**On the density of states near the Fermi level and defect formation energy of silicon vacancies**

Collected below are the density of states near the Fermi level and defect formation energy of 20 silicon vacancies, obtained from PBE calculations carried out with CP2K.

```json
[
  {"crystal": "ZrSiC2", "crystal structure": "Pmc2_1", "defect": "Si vacancy, cell of 31 atoms", "DOS within 0.4 eV of the Fermi level (states/eV per atom)": 0.125, "defect formation energy (eV)": 3.80},
  {"crystal": "ZrCo2Si2", "crystal structure": "Fmmm", "defect": "Si vacancy, −1% biaxial strain in the (110) plane, cell of 24 atoms", "DOS within 0.4 eV of the Fermi level (states/eV per atom)": 0.723, "defect formation energy (eV)": 3.40},
  {"crystal": "VWMo2Si8", "crystal structure": "I-4m2", "defect": "Si vacancy (next to 3 Mo, 5 Si and 2 W), cell of 23 atoms", "DOS within 0.4 eV of the Fermi level (states/eV per atom)": 0.433, "defect formation energy (eV)": 2.95},
  {"crystal": "NbW2Si6", "crystal structure": "C2/m", "defect": "Si vacancy (next to 5 Si and 5 W), cell of 26 atoms", "DOS within 0.4 eV of the Fermi level (states/eV per atom)": 0.362, "defect formation energy (eV)": 2.95},
  {"crystal": "TaW3Si7Ge", "crystal structure": "Cm", "defect": "Si vacancy (site 6 of 7), cell of 35 atoms", "DOS within 0.4 eV of the Fermi level (states/eV per atom)": 0.311, "defect formation energy (eV)": 2.85},
  {"crystal": "Ta2Si", "crystal structure": "antifluorite", "defect": "Si vacancy, cell of 23 atoms", "DOS within 0.4 eV of the Fermi level (states/eV per atom)": 0.706, "defect formation energy (eV)": 2.57},
  {"crystal": "W3Si5Ge", "crystal structure": "Cm", "defect": "Si vacancy (site 1 of 5), cell of 26 atoms", "DOS within 0.4 eV of the Fermi level (states/eV per atom)": 0.328, "defect formation energy (eV)": 2.42},
  {"crystal": "Co2NiSi6", "crystal structure": "P-3m1", "defect": "Si vacancy (next to 4 Co), cell of 35 atoms", "DOS within 0.4 eV of the Fermi level (states/eV per atom)": 0.310, "defect formation energy (eV)": 2.32},
  {"crystal": "TiTa2Si4Ge2", "crystal structure": "C2", "defect": "Si vacancy (next to 2 Ge, 7 Si, 2 Ta and 3 Ti), cell of 26 atoms", "DOS within 0.4 eV of the Fermi level (states/eV per atom)": 0.383, "defect formation energy (eV)": 2.31},
  {"crystal": "CoSi2", "crystal structure": "I4/mmm", "defect": "Si vacancy, −1.2% biaxial strain in the (001) plane, cell of 23 atoms", "DOS within 0.4 eV of the Fermi level (states/eV per atom)": 0.451, "defect formation energy (eV)": 2.26},
  {"crystal": "Si6Ge5C", "crystal structure": "P3m1", "defect": "Si vacancy (site 3 of 6), cell of 35 atoms", "DOS within 0.4 eV of the Fermi level (states/eV per atom)": 0.191, "defect formation energy (eV)": 2.17},
  {"crystal": "W2MoSi4Ge2", "crystal structure": "Imm2", "defect": "Si vacancy (next to 4 Ge, 1 Mo, 1 Si and 4 W), cell of 26 atoms", "DOS within 0.4 eV of the Fermi level (states/eV per atom)": 0.363, "defect formation energy (eV)": 2.11},
  {"crystal": "MoSiGe", "crystal structure": "I4mm", "defect": "Si vacancy, cell of 26 atoms", "DOS within 0.4 eV of the Fermi level (states/eV per atom)": 0.400, "defect formation energy (eV)": 2.08},
  {"crystal": "Hf2TiWSi8", "crystal structure": "C222", "defect": "Si vacancy (next to 3 Hf, 9 Si, 1 Ti and 1 W), cell of 23 atoms", "DOS within 0.4 eV of the Fermi level (states/eV per atom)": 0.367, "defect formation energy (eV)": 1.96},
  {"crystal": "CoNiSi4", "crystal structure": "R-3m", "defect": "Si vacancy (4-fold site), cell of 23 atoms", "DOS within 0.4 eV of the Fermi level (states/eV per atom)": 0.331, "defect formation energy (eV)": 1.90},
  {"crystal": "SiAs2", "crystal structure": "Pa-3", "defect": "Si vacancy, cell of 23 atoms", "DOS within 0.4 eV of the Fermi level (states/eV per atom)": 0.365, "defect formation energy (eV)": 1.64},
  {"crystal": "CoNi3Si8", "crystal structure": "I4/mmm", "defect": "Si vacancy, cell of 23 atoms", "DOS within 0.4 eV of the Fermi level (states/eV per atom)": 0.267, "defect formation energy (eV)": 1.44},
  {"crystal": "W2SiC", "crystal structure": "P6_3/mmc", "defect": "Si vacancy, cell of 31 atoms", "DOS within 0.4 eV of the Fermi level (states/eV per atom)": 0.469, "defect formation energy (eV)": 0.95},
  {"crystal": "CoNiSi2", "crystal structure": "P2_1", "defect": "Si vacancy (next to 4 Co, 3 Ni and 6 Si), cell of 31 atoms", "DOS within 0.4 eV of the Fermi level (states/eV per atom)": 0.357, "defect formation energy (eV)": 0.56},
  {"crystal": "Al2Si", "crystal structure": "CdI2 type", "defect": "Si vacancy, cell of 26 atoms", "DOS within 0.4 eV of the Fermi level (states/eV per atom)": 0.414, "defect formation energy (eV)": 0.06}
]
```

No clear relation between density of states near the Fermi level and defect formation energy emerges from this table. The defects are neutral, and their energies refer to atoms exchanged with the pure elements.